The table lists volume per atom, formation energy and density for 7 crystals that contain vanadium. All values are calculated with PET-OMat-S in UPET 0.3.1.

```
crystal	structure	volume per atom (Å³)	formation energy (eV/atom)	density (g/cm³)
V4GeS8	F-43m	17.510	-0.85	3.887
Nb3VP4	Pmm2	15.552	-0.91	6.053
Ti2V2SiGe	P4mm	14.887	-0.62	5.546
TaVRu2	P4/mmm	14.796	-0.28	12.177
NbVW2Si4Ge4	Pmmm	14.652	-0.20	8.636
VFeNi3Pt3	P-4m2	13.148	-0.27	13.705
VSi	Cmmm	12.976	-0.31	5.056
```

Formation energy tends to fall as volume per atom rises in this table. For NbVW2Si4Ge4 the volume per atom is larger than for VSi (14.652 Å³, 12.976 Å³), but the formation energy is higher (-0.20 eV/atom, -0.31 eV/atom). 3 crystals contain germanium. Their mean volume per atom is 15.683 Å³, that of the others 14.118 Å³.